## Density, elastic constant C12, shear modulus and volume per atom of crystals of three elements

The following table gathers 12 crystals of three elements, together with their density, elastic constant C12, shear modulus and volume per atom as calculated at the PET-MAD-S 1.6 level in UPET 0.3.1.

| crystal | density (g/cm³) | C12 (GPa) | shear modulus (GPa) | volume per atom (Å³) |
|---|---|---|---|---|
| HgZnTe2 (P6_3mc) | 6.779 | 32.1 | 18.07 | 31.91 |
| AlGa2Sb3 (P3m1) | 5.053 | 31.2 | 27.33 | 29.12 |
| CuAgBr2 (R3m) | 5.307 | 34.0 | 3.88 | 25.91 |
| ZnGeTe2 (R-3m) | 6.537 | 32.7 | 31.27 | 24.97 |
| BaHfZn2 (P4/mmm) | 7.825 | 49.4 | 25.01 | 23.69 |
| La2CF (R-3m) | 6.481 | 41.5 | 48.18 | 19.78 |
| MgSiAs2 (R-3m) | 4.460 | 54.3 | 46.94 | 18.82 |
| GaB2P3 (I-4m2) | 3.594 | 44.2 | 104.65 | 14.19 |
| BaLiH3 (cubic perovskite) | 3.855 | 12.1 | 42.08 | 12.69 |
| TiWN (P31m) | 11.314 | 169.4 | 108.38 | 12.02 |
| LuGaO3 (R3) | 8.183 | 126.2 | 65.27 | 11.88 |
| TaMoN2 (P-6m2) | 12.228 | 202.0 | 136.30 | 10.35 |

Crystals with a larger volume per atom tend to have a lower shear modulus. Contrary to this tendency, La2CF has a larger volume per atom than BaLiH3 (19.78 Å³ against 12.69 Å³), while its shear modulus is higher (48.18 GPa against 42.08 GPa). Averaged over the 3 crystals that contain zinc, the shear modulus comes to 24.78 GPa, compared with 64.78 GPa for the rest of the table.